The table lists shear modulus, Poisson's ratio and transverse speed of sound for 13 crystals that contain indium, all calculated with PBEsol in the unnamed code.

| crystal | structure | shear modulus (GPa) | Poisson's ratio | transverse speed of sound (km/s) |
|---|---|---|---|---|
| PaInRu2 | Heusler | 24.87 | 0.4373 | 1.40 |
| AlInCu2O4 | P-3m1 | 49.17 | 0.3538 | 2.89 |
| Ga2In4As3N3 | P3m1 | 26.79 | 0.3531 | 2.09 |
| InCuSeS | Pmm2 | 24.23 | 0.3441 | 2.12 |
| ScGaIn2O6 | R3 | 74.99 | 0.3160 | 3.45 |
| In4CdSb4S | R3m | 19.55 | 0.3058 | 1.88 |
| In2AsP | P-4m2 | 28.43 | 0.2963 | 2.34 |
| AlInBi2 | Amm2 | 24.82 | 0.2934 | 1.70 |
| GaIn4Sb2P3 | Imm2 | 27.57 | 0.2923 | 2.30 |
| Al2InN3 | Cmc2_1 | 87.36 | 0.2871 | 4.24 |
| GaInP2 | P-4m2 | 40.36 | 0.2711 | 2.99 |
| Sc2GaIn2N5 | C2/m | 117.18 | 0.2515 | 4.19 |
| AlInTe2 | I4/mcm | 18.75 | 0.2344 | 1.81 |

Of all entries, Al2InN3 comes out with the highest transverse speed of sound (4.24 km/s) and PaInRu2 with the lowest transverse speed of sound (1.40 km/s). Sorting by shear modulus roughly sorts by transverse speed of sound as well, with a higher shear modulus usually meaning a higher transverse speed of sound. An exception is PaInRu2 against In4CdSb4S. Its shear modulus is higher (24.87 GPa against 19.55 GPa), yet its transverse speed of sound is lower (1.40 km/s against 1.88 km/s). Among the 3 crystals that contain nitrogen, the mean transverse speed of sound comes to 3.51 km/s, while the others have a mean of 2.29 km/s.